LDA calculations performed in CP2K provide the density, volume per atom and density of states near the Fermi level of the 13 crystals of space group I4/mmm collected here. Of the quantities in the table, the mean atomic mass alone is fixed by the formula and is not a calculated result.

```
crystal,mean atomic mass (u),density (g/cm³),volume per atom (Å³),DOS within 0.2 eV of the Fermi level (states/eV per atom)
VNi3,56.8,9.04,10.43,0.64
Cu3Si,54.7,8.03,11.30,0.22
Cu3Ge,65.8,9.14,11.96,0.25
MoSi2,50.7,6.45,13.06,0.08
Cu3Sn,77.3,9.53,13.48,0.23
La3Ni2B2N3,59.8,7.36,13.49,0.35
Zr4CN2,57.8,7.08,13.56,0.50
HgO,108.3,13.03,13.80,0.37
CaNi2Si2,42.7,4.93,14.40,0.57
CaCu2Si2,44.7,4.83,15.37,0.29
LaNi2Si2,62.5,6.69,15.50,0.77
LaNi2Ge2,80.3,8.13,16.41,0.77
LaNi2Sn2,98.7,8.34,19.66,0.78
```

No crystal in the table exceeds the density of states near the Fermi level of LaNi2Sn2 (0.78 states/eV per atom), and none falls below that of MoSi2 (0.08 states/eV per atom). Volume per atom and density of states near the Fermi level are positively correlated in this set: crystals whose volume per atom is larger mostly have a higher density of states near the Fermi level. This does not apply to every pair. CaCu2Si2 has a larger volume per atom than VNi3 (15.37 Å³ and 10.43 Å³) and nevertheless a lower density of states near the Fermi level (0.29 states/eV per atom and 0.64 states/eV per atom). Averaged over the 6 crystals that contain nickel, the density of states near the Fermi level is 0.65 states/eV per atom. For the remaining crystals the mean is 0.28 states/eV per atom.